Calculated mean nearest-neighbour distance, work function and surface energy of films that contain silicon

In the table I have put together the mean nearest-neighbour distance, work function and surface energy of 8 films that contain silicon. I calculated every value myself in VASP at the PBE level.

```json
[
  {"crystal": "TiIrSi2(010)", "crystal structure": "Pmc2_1", "film": "14.0 Å", "mean nearest-neighbour distance (Å)": 2.412, "work function (eV)": 4.68, "surface energy (J/m²)": 1.5},
  {"crystal": "ZrTiCoSi2(100)", "crystal structure": "I-4m2", "film": "7.6 Å", "mean nearest-neighbour distance (Å)": 2.467, "work function (eV)": 4.08, "surface energy (J/m²)": 1.8},
  {"crystal": "MoSiC2(11-20)", "crystal structure": "R3m", "film": "4.7 Å", "mean nearest-neighbour distance (Å)": 1.881, "work function (eV)": 4.64, "surface energy (J/m²)": 1.8},
  {"crystal": "HfTiSi2(010)", "crystal structure": "P2_1/m", "film": "7.4 Å", "mean nearest-neighbour distance (Å)": 2.502, "work function (eV)": 3.75, "surface energy (J/m²)": 1.9},
  {"crystal": "TaWSi4(100)", "crystal structure": "Cmmm", "film": "6.9 Å", "mean nearest-neighbour distance (Å)": 2.581, "work function (eV)": 4.25, "surface energy (J/m²)": 2.2},
  {"crystal": "WSi2(110)", "crystal structure": "I4/mmm", "film": "6.9 Å", "mean nearest-neighbour distance (Å)": 2.541, "work function (eV)": 4.33, "surface energy (J/m²)": 2.3},
  {"crystal": "TiWSi4(110)", "crystal structure": "F222", "film": "6.1 Å", "mean nearest-neighbour distance (Å)": 2.449, "work function (eV)": 4.29, "surface energy (J/m²)": 2.3},
  {"crystal": "TiCo2MoSi2(100)", "crystal structure": "Pmn2_1", "film": "3.6 Å", "mean nearest-neighbour distance (Å)": 2.351, "work function (eV)": 4.55, "surface energy (J/m²)": 2.6}
]
```

The work function ranges from 3.75 eV for HfTiSi2(010) to 4.68 eV for TiIrSi2(010). In general I found that a larger work function goes together with a smaller mean nearest-neighbour distance, but not in every case. For TaWSi4(100) and HfTiSi2(010), the relation is reversed. The work function of TaWSi4(100) is larger (4.25 eV against 3.75 eV), but its mean nearest-neighbour distance is larger (2.581 Å against 2.502 Å). The comparison of WSi2(110) with ZrTiCoSi2(100) breaks the tendency too: WSi2(110) has a larger work function, 4.33 eV rather than 4.08 eV, but a mean nearest-neighbour distance that is larger, 2.541 Å rather than 2.467 Å.